## Computed density, mean nearest-neighbour distance and formation energy for crystals of space group P3m1

We ran MACE-MPA-0+D3(BJ) calculations in MACE for 9 crystals of space group P3m1. The table shows the resulting density, mean nearest-neighbour distance and formation energy.

| crystal | density (g/cm³) | mean nearest-neighbour distance (Å) | formation energy (eV/atom) |
|---|---|---|---|
| Ti3SnO8 | 2.084 | 1.8211 | -2.638 |
| Al2TeSe | 3.939 | 2.5362 | -0.453 |
| SiSeS | 3.950 | 2.3569 | -0.515 |
| Zn5CdS6 | 4.290 | 2.3425 | -0.823 |
| CaZn2O3 | 4.356 | 2.0280 | -1.974 |
| TiSnSe2S2 | 4.830 | 2.5450 | -0.825 |
| In2SeS | 4.916 | 2.5971 | -0.549 |
| Ga2TeSe | 5.348 | 2.4994 | -0.439 |
| In2TeSe | 5.573 | 2.7534 | -0.371 |

A higher density tends to go with a larger mean nearest-neighbour distance. CaZn2O3 and Al2TeSe break the trend. With 4.356 g/cm³, the density of CaZn2O3 is higher than the 3.939 g/cm³ of Al2TeSe. The mean nearest-neighbour distance of CaZn2O3 is smaller, though: 2.0280 Å against 2.5362 Å. The 6 crystals that contain selenium have a mean density of 4.759 g/cm³. For the others, the mean is 3.577 g/cm³. In density, Ti3SnO8 sits at the bottom with 2.084 g/cm³. In2TeSe sits at the top with 5.573 g/cm³.